Calculated densities of states near the Fermi level, crystals that contain carbon

Runs in Quantum ESPRESSO with rVV10 gave the densities of states near the Fermi level of the 7 crystals that contain carbon listed in the table. Geometry: relaxed with PBE prior to the calculations recorded here. The mean atomic mass in the table was not calculated in these runs. It follows from the formula.

\begin{tabular}{lrr}
\hline
crystal & mean atomic mass (u) & DOS within 0.2 eV of the Fermi level (states/eV per atom) \\
\hline
SiSnC2 (R3m) & 42.7 & 0.1 \\
TiC (P6\_3/mmc) & 29.9 & 0.1 \\
HfC (rock salt) & 95.3 & 0.1 \\
Si3C (R3m) & 24.1 & 0.2 \\
Zr2CN (R-3m) & 52.1 & 0.3 \\
Cd3Pb3B2C2 (P-6m2) & 100.4 & 0.4 \\
Ti3AlC (Pm-3m) & 36.5 & 0.6 \\
\hline
\end{tabular}

The density of states near the Fermi level and the mean atomic mass did not follow each other in any clear way here.